## Crystals of three elements and their density and minimum optical phonon frequency

For 16 crystals of three elements, the density and minimum optical phonon frequency were calculated with SevenNet-l3i5 using SevenNet 0.13.0 and are given below.

| crystal | structure | density (g/cm³) | min. optical phonon at Γ (cm⁻¹) |
|---|---|---|---|
| MgZnCl4 | Cmmm | 2.9 | −28 |
| Sc2CO | R3m | 3.3 | 120 |
| Si3GeSn2 | I-4m2 | 4.2 | 76 |
| TiMoP2 | Imm2 | 5.7 | 175 |
| Zr2GeO6 | Immm | 6.0 | −244 |
| Zr4GeO10 | Immm | 6.0 | −275 |
| TiMo2B6 | R-3m | 6.4 | 84 |
| NbBiO5 | Cc | 6.7 | 86 |
| NbMn2Al | Heusler | 7.0 | 104 |
| TiMoN | I4_1md | 7.1 | 119 |
| CdPbSe2 | R-3m | 7.4 | 43 |
| SrHg2Si2 | Imm2 | 7.8 | −56 |
| WMoSi4 | Cmmm | 8.0 | 97 |
| Ni4SiSn | P-6m2 | 8.5 | −71 |
| TaNbN | P3m1 | 11.6 | 114 |
| ZrHf3N4 | Pm-3m | 12.0 | 117 |

The highest density in the table is found for ZrHf3N4 (12.0 g/cm³), the lowest for MgZnCl4 (2.9 g/cm³). Within this set, the minimum optical phonon frequency gives no clear indication of the density. Averaged over the 3 crystals that contain nitrogen, the density is 10.2 g/cm³, compared with 6.1 g/cm³ for the rest of the table.

In the table, negative phonon frequencies denote imaginary frequencies, which indicate that the structure is not stable in this form.